## Calculated mean nearest-neighbour distance, effective electron mass and band gap, crystals that contain scandium

Calculated values of mean nearest-neighbour distance, effective electron mass and band gap for 6 crystals that contain scandium are given below. All runs used PBEsol in VASP.

```
crystal	mean nearest-neighbour distance (Å)	electron mass (mₑ)	band gap (eV)
Y2ScAlO6 (I4/m)	1.98	0.810	3.362
ScGa2InO6 (P1)	1.93	0.290	2.139
ScNbO4 (P2_1/c)	1.98	0.744	2.232
ScIn3O6 (R32)	2.10	0.261	2.096
ScGa2N3 (Cm)	1.97	0.219	2.170
ScInO3 (Cc)	2.09	0.386	2.446
```

Of the crystals in the table, Y2ScAlO6 had the largest effective electron mass (0.810 mₑ) and ScGa2N3 the smallest effective electron mass (0.219 mₑ). Crystals with a larger band gap mostly had a larger effective electron mass as well. Against this tendency, the effective electron mass of ScGa2N3 (0.219 mₑ) was smaller than that of ScGa2InO6 (0.290 mₑ), even though ScGa2N3 had the larger band gap (2.170 eV against 2.139 eV). For the 3 crystals that contain indium, the mean effective electron mass came to 0.312 mₑ. For the remaining crystals it came to 0.591 mₑ.

The band gaps were calculated with PBEsol, which usually gives smaller values than measurement.